Listed are 8 crystals of space group Pm with their density, effective electron mass, effective hole mass and formation energy, as calculated in SIESTA 5.4.2 with PBE.

```
crystal         density (g/cm³)  electron mass (mₑ)  hole mass (mₑ)  formation energy (eV/atom)
Sr2SeSO6                  4.113                0.81             2.7                      -1.983
WSnO5                     6.551                0.55             2.1                      -1.805
Li4Cd2GeSnS8              3.177                0.27             0.8                      -0.893
MgZnCd2O4                 5.377                0.14             0.4                      -1.523
Zn8Te3Se2S3               4.830                0.11             0.2                      -0.566
Zn8Te5Se2S                5.104                0.09             0.2                      -0.461
Al3Ga2In3As6P2            4.405                0.05             0.1                      -0.374
MgCdHg2Te4                5.997                0.03             0.1                      -0.429
```

Sorting by density gave no clear order in effective electron mass. In density, the table spanned 3.177 g/cm³ (Li4Cd2GeSnS8) to 6.551 g/cm³ (WSnO5).

The densities here are probably slightly too low, since PBE usually gives volumes slightly larger than measured.